Crystals that contain oxygen: Grüneisen parameter, shear modulus and elastic constant C11

This table covers 15 crystals that contain oxygen. For each, it gives the Grüneisen parameter, shear modulus and elastic constant C11, calculated with PET-OMAD-S in UPET 0.3.1.

```
crystal       structure  Grüneisen parameter at 300 K  shear modulus (GPa)  C11 (GPa)
TaO               Pm-3m                         1.602                148.6        533
AlGaO3              R3c                         1.387                120.8        415
HfSiO            P4/nmm                         2.374                107.7        314
HfSiO4         I4_1/amd                         0.671                107.6        418
ZrSiO4         I4_1/amd                         0.681                 99.4        390
Ba2NbAlO6         Fm-3m                         1.710                 96.3        257
MgTiO3              R-3                         1.438                 87.3        321
CaMgO2             R-3m                         1.572                 84.2        234
LiNbO3              R3c                         1.209                 68.2        201
ZrTiO4         I4_1/amd                         0.723                 55.0        328
CdSnO3              R-3                         1.410                 41.2        248
NaNbO3              R-3                         1.183                 38.3        193
Sr3SnO            Pm-3m                         1.675                 35.9         89
CaMoO4           I4_1/a                         1.413                 35.2        141
Na2O       antifluorite                         1.421                 29.9        106
```

Elastic constant C11 and shear modulus mostly rise together. A higher elastic constant C11 usually comes with a higher shear modulus. Compare ZrTiO4 with Ba2NbAlO6. The elastic constant C11 of ZrTiO4 is higher, at 328 GPa against 257 GPa. But its shear modulus is lower, at 55.0 GPa against 96.3 GPa.

Another exception involves ZrSiO4 and HfSiO. ZrSiO4 has the higher elastic constant C11, with 390 GPa compared with 314 GPa for HfSiO. Even so, its shear modulus of 99.4 GPa is lower than the 107.7 GPa of HfSiO. On average, the shear modulus is 104.9 GPa for the 3 crystals that contain silicon. For the rest, it is 70.1 GPa. The highest shear modulus in the table belongs to TaO (148.6 GPa). The lowest shear modulus belongs to Na2O (29.9 GPa).